# Worked example on crystals that contain silver: density, formation energy and volume per atom

The values in the table were not taken from experiment but calculated with SevenNet-l3i5 in SevenNet 0.13.0: they gave the density, formation energy and volume per atom of 9 crystals that contain silver. The mean atomic mass in the table was not a result of the calculations but followed directly from the formula.

```
crystal             density (g/cm³)  formation energy (eV/atom)  volume per atom (Å³)  mean atomic mass (u)
LaAg2 (Imma)                    7.8                      -0.314                 25.16                118.22
SrAg4As2 (R-3m)                 7.4                      -0.334                 21.56                 95.56
K2TiAgF6 (Fm-3m)                3.4                      -2.737                 17.13                 34.79
Mn2GaAg4Si (R-3m)               8.0                       0.121                 16.57                 79.90
Cu2AgSn (R3m)                   9.0                       0.073                 16.32                 88.42
Ni3Ag2PdSn2 (Pm)                9.8                      -0.112                 15.62                 91.96
AlCuAg (R3m)                    7.3                      -0.048                 15.14                 66.13
BeAg4O6 (R-3m)                  5.4                      -0.276                 15.00                 48.77
BaLaAgTeO6 (F-43m)              6.7                      -1.797                 14.99                 60.77
```

Crystals with a higher formation energy mostly had a higher density as well, though the tendency was not strict. For Mn2GaAg4Si compared with Ni3Ag2PdSn2, the tendency was reversed. The formation energy was 0.121 eV/atom against -0.112 eV/atom, while the density was 8.0 g/cm³ against 9.8 g/cm³, so Mn2GaAg4Si had the higher formation energy and still the lower density. The comparison of AlCuAg and LaAg2 gave a further exception. For AlCuAg the formation energy came out higher, at -0.048 eV/atom against -0.314 eV/atom, and the density came out lower, at 7.3 g/cm³ against 7.8 g/cm³.